## Films that contain tin, calculated minimum direct gap and electron affinity

Values of minimum direct gap and electron affinity for 9 films that contain tin are given below. They were calculated with GPAW at the LDA level. The crystal structures were relaxed beforehand with r2SCAN.

```
crystal	crystal structure	film	minimum direct gap (eV)	electron affinity (eV)
SnC(110)	zinc blende	7.2 Å, H-capped	2.2	2.618
KSnAs(10-10)	P6_3mc	7.1 Å	0.5	2.976
Si3Sn(001)	Cmcm	4.0 Å, H-capped	2.0	3.197
SrAlSnH(11-20)	P3m1	8.9 Å	0.6	3.720
BaAg2SnS4(010)	I222	3.6 Å	2.0	4.110
SnPbTe2(110)	P4/mmm	9.6 Å	0.3	4.132
GeSnSeS(11-20)	R3m	6.0 Å	1.2	4.414
Cs2SnBr6(111)	Fm-3m	18.7 Å	1.4	5.049
SnO2(001)	Fd-3m	4.5 Å	1.3	5.201
```

For SnC(110) the minimum direct gap is 2.2 eV, the largest value here. For SnPbTe2(110) it is 0.3 eV, the smallest value. We find no clear trend of the minimum direct gap with the electron affinity in this set. BaAg2SnS4(010) and SnPbTe2(110) are close in electron affinity (4.110 eV, 4.132 eV) but not in minimum direct gap (2.0 eV, 0.3 eV).